### Table of volume per atom and density for crystals of space group P6_3/m

Calculations with PET-OMat-S+D3(BJ) in UPET were carried out for 8 crystals of space group P6_3/m, and the resulting volume per atom and density are collected in the table.

| crystal | volume per atom (Å³) | density (g/cm³) |
|---|---|---|
| Ge3Bi2O9 | 15.077 | 6.1 |
| Sn3N4 | 16.784 | 5.8 |
| Sr3InN3 | 20.296 | 4.9 |
| Sr3AlN3 | 18.910 | 4.2 |
| LaCl3 | 26.050 | 3.9 |
| Si3As3N | 20.199 | 3.8 |
| YCl3 | 23.283 | 3.5 |
| Si3N4 | 10.438 | 3.2 |

No consistent tendency linking density to volume per atom can be made out from these data. Dividing the mean atomic mass in u by the volume per atom in Å³ and multiplying by 1.6605 gives the density in g/cm³.

A mean volume per atom of 17.325 Å³ is obtained for the 5 crystals that contain nitrogen, compared with 21.470 Å³ for the others. The smallest volume per atom is obtained for Si3N4 (10.438 Å³) and the largest volume per atom for LaCl3 (26.050 Å³).